# Lattice parameter c, density of states near the Fermi level and formation energy across crystals with the rutile structure

Below are calculated lattice parameter c, density of states near the Fermi level and formation energy for 9 crystals with the rutile structure. Method: PBE, program: GPAW 26.7.0.

```json
[
  {"crystal": "PtO2", "c (Å)": 3.23, "DOS within 0.2 eV of the Fermi level (states/eV per atom)": 0.54, "formation energy (eV/atom)": -0.434},
  {"crystal": "RhO2", "c (Å)": 3.13, "DOS within 0.2 eV of the Fermi level (states/eV per atom)": 0.65, "formation energy (eV/atom)": -0.728},
  {"crystal": "IrO2", "c (Å)": 3.18, "DOS within 0.2 eV of the Fermi level (states/eV per atom)": 0.50, "formation energy (eV/atom)": -0.800},
  {"crystal": "OsO2", "c (Å)": 3.19, "DOS within 0.2 eV of the Fermi level (states/eV per atom)": 0.50, "formation energy (eV/atom)": -0.919},
  {"crystal": "RuO2", "c (Å)": 3.11, "DOS within 0.2 eV of the Fermi level (states/eV per atom)": 0.60, "formation energy (eV/atom)": -1.030},
  {"crystal": "Hf2N", "c (Å)": 3.26, "DOS within 0.2 eV of the Fermi level (states/eV per atom)": 0.43, "formation energy (eV/atom)": -1.202},
  {"crystal": "Zr2N", "c (Å)": 3.30, "DOS within 0.2 eV of the Fermi level (states/eV per atom)": 0.49, "formation energy (eV/atom)": -1.268},
  {"crystal": "Ti2N", "c (Å)": 3.04, "DOS within 0.2 eV of the Fermi level (states/eV per atom)": 0.49, "formation energy (eV/atom)": -1.303},
  {"crystal": "TaO2", "c (Å)": 2.89, "DOS within 0.2 eV of the Fermi level (states/eV per atom)": 0.41, "formation energy (eV/atom)": -2.553}
]
```

Density of states near the Fermi level and formation energy tend to move together here. The crystals with a higher density of states near the Fermi level mostly show a higher formation energy. This does not hold for RuO2 and IrO2, though: the density of states near the Fermi level of RuO2 is higher (0.60 states/eV per atom compared with 0.50 states/eV per atom), yet its formation energy is lower than that of IrO2 (−1.030 eV/atom compared with −0.800 eV/atom).